**Ionisation energy, band gap and electron affinity for films that contain aluminium**

We calculated ionisation energy, band gap and electron affinity for 18 films that contain aluminium. The method was PBE. The program was CP2K 2026.2. The results are listed below. The crystal structures were relaxed with PBEsol before these calculations.

```
crystal,crystal structure,film,ionisation energy (eV),band gap (eV),electron affinity (eV)
Al2O3(001),C2/m,5.5 Å,6.80,3.05,3.75
LiAlS2(11-20),P3m1,9.4 Å,6.11,2.29,3.82
GaAl3N4(010),Cm,6.3 Å,5.84,2.62,3.22
Al3Ga2As3P2(11-20),R3m,4.0 Å,5.70,1.88,3.82
GaAlP2(11-20),R3m,9.6 Å,5.64,0.99,4.65
AlBP2(11-20),R3m,7.0 Å,5.40,0.82,4.57
Al3InAs4(010),Cm,4.1 Å,5.40,1.83,3.57
AlGaAsN(11-20),P3m1,3.6 Å,5.36,2.28,3.07
Al6SbAs3P2(10-10),P31m,18.1 Å,5.24,1.48,3.76
Al2CuSiN4(11-20),P-6m2,6.3 Å,5.23,0.47,4.76
Al5Sb2P3(100),I-4m2,4.1 Å,5.09,1.19,3.90
Al2Ga2InAs5(11-20),R3m,8.1 Å,5.07,1.04,4.03
Sc3Al2N5(100),C2/m,17.7 Å,4.98,0.34,4.65
AlBN2(11-20),P3m1,7.1 Å,4.96,2.48,2.48
AlIn2Sb2As(100),Imm2,4.4 Å,4.92,1.28,3.64
ScAlIn2N4(010),–,"8 Å, N at the surface",4.86,1.22,3.64
Al5P3N2(110),–,"10 Å, N at the surface",4.79,0.22,4.58
AlGaCu2O4(001),Pnnm,5.8 Å,4.77,0.99,3.78
```

A larger electron affinity tends to go with a smaller band gap. LiAlS2(11-20) and AlIn2Sb2As(100) run against this tendency. The electron affinity of LiAlS2(11-20) is larger, at 3.82 eV against 3.64 eV. Yet its band gap is larger, at 2.29 eV against 1.28 eV. The band gap ranges from 0.22 eV for Al5P3N2(110) to 3.05 eV for Al2O3(001).